The following table holds the change in volume per atom, maximum gap near the Fermi level and substitution energy of 6 gold-doped crystals that contain phosphorus. All values come from calculations with PBEsol in the unnamed code.

```
crystal    crystal structure                      defect  change in volume (%)  max. gap near the Fermi level (eV)  substitution energy (eV)
Ti2AlPt2P                R3m  Au-doped, cell of 24 atoms                   1.2                                 0.7                      2.25
SrCd2AsP                P4mm  Au-doped, cell of 30 atoms                  -0.8                                 0.8                      0.52
ZnCdSi2P4                I-4  Au-doped, cell of 40 atoms                  -0.8                                 1.1                      0.75
CdSiP2                 I-42d  Au-doped, cell of 40 atoms                  -0.8                                 0.9                      0.76
MgGeP2                 I-42d  Au-doped, cell of 40 atoms                  -0.8                                 0.8                      1.45
CdP2                  Pna2_1  Au-doped, cell of 24 atoms                  -1.7                                 1.3                      0.71
```

In most cases a larger change in volume per atom comes with a smaller maximum gap near the Fermi level. The largest value of the maximum gap near the Fermi level belongs to Au-doped CdP2 (1.3 eV) and the smallest to Au-doped Ti2AlPt2P (0.7 eV).